Calculated gap between filled and empty levels and maximum atomic spin moment of point defects in crystals that contain nitrogen

The table below gives gap between filled and empty levels and maximum atomic spin moment for 11 point defects in crystals that contain nitrogen. All values were obtained from PBE calculations carried out in VASP. All structures used here were relaxed beforehand with LDA.

```
crystal     crystal structure                                                                    defect  gap between filled and empty levels (eV)  max. spin moment of an atom (μB)
Sc2Al2InN5                R3m                                                Zn-doped, cell of 40 atoms                                     0.000                              0.13
Sc2InN3                 P-3m1  N interstitial, +3% biaxial strain in the (0001) plane, cell of 25 atoms                                     0.256                              0.26
BN                          –                                         Ge-doped, sheet, cell of 32 atoms                                     0.934                              0.30
InB2N3                      –                                        N vacancy, sheet, cell of 23 atoms                                     0.720                              0.29
AlBN2                   P-4m2      N vacancy, −1.2% biaxial strain in the (001) plane, cell of 63 atoms                                     0.338                              0.13
Si5GeN8                    Pm                                                 C-doped, cell of 42 atoms                                     0.890                              0.36
Al2PN                     R3m                                               P vacancy, cell of 27 atoms                                     0.049                              0.10
Ge3N4                  P6_3/m                                          N interstitial, cell of 29 atoms                                     0.573                              0.53
Si3Ge3N8                   R3                                              Ge vacancy, cell of 27 atoms                                     0.000                              0.51
ScAlN2                    R3m                                                Si-doped, cell of 28 atoms                                     0.529                              0.20
Ge2SiN4                    Pm                                Ge vacancy (site 3 of 4), cell of 27 atoms                                     0.000                              0.70
```

Taking only the 3 crystals that contain boron, the mean gap between filled and empty levels comes to 0.664 eV. Over all other entries it is 0.287 eV. For these crystals, knowing the gap between filled and empty levels says little about the maximum atomic spin moment.